Crystals of four elements: calculated effective hole masses

This table collects calculated effective hole masses for 15 crystals of four elements, obtained with PBEsol in VASP. These calculations start from structures relaxed with another method, PBE. The mean atomic mass is not a calculated result but follows from the formula.

| crystal | structure | hole mass (mₑ) | mean atomic mass (u) |
|---|---|---|---|
| Sc2GaInO6 | P1 | 2.56 | 37.0 |
| MgV2SiO8 | Amm2 | 2.52 | 23.5 |
| ZrTi2GeO8 | Imm2 | 2.06 | 32.3 |
| LuYTa2O8 | C2 | 1.82 | 62.8 |
| ScZn2Ga3O8 | R-3m | 1.53 | 36.6 |
| LaAl2BiO6 | P4/nbm | 1.01 | 49.8 |
| Y2Sc3AlN6 | C2 | 0.68 | 35.3 |
| CsTlBrCl | P4mm | 0.59 | 113.2 |
| CdPbSeS | R3m | 0.48 | 107.7 |
| BiSbTe2S | C2/m | 0.42 | 123.6 |
| Li2CdSiTe4 | I-4 | 0.42 | 83.1 |
| YSc4GaN6 | C2 | 0.38 | 35.2 |
| Cs2Au2Br5F | Fmm2 | 0.36 | 107.8 |
| Cs2Au2IBr5 | Fmm2 | 0.20 | 118.6 |
| MgSnPb4Te6 | P-3m1 | 0.12 | 144.8 |

The largest effective hole mass in the table belongs to Sc2GaInO6 (2.56 mₑ), the smallest to MgSnPb4Te6 (0.12 mₑ). As a tendency, mean atomic mass and effective hole mass move in opposite directions across these crystals. Against this tendency, LuYTa2O8 combines a higher mean atomic mass than YSc4GaN6 (62.8 u against 35.2 u) with an effective hole mass that is larger (1.82 mₑ against 0.38 mₑ). A mean effective hole mass of 1.92 mₑ holds for the 6 crystals that contain oxygen, and a mean of 0.41 mₑ for all others.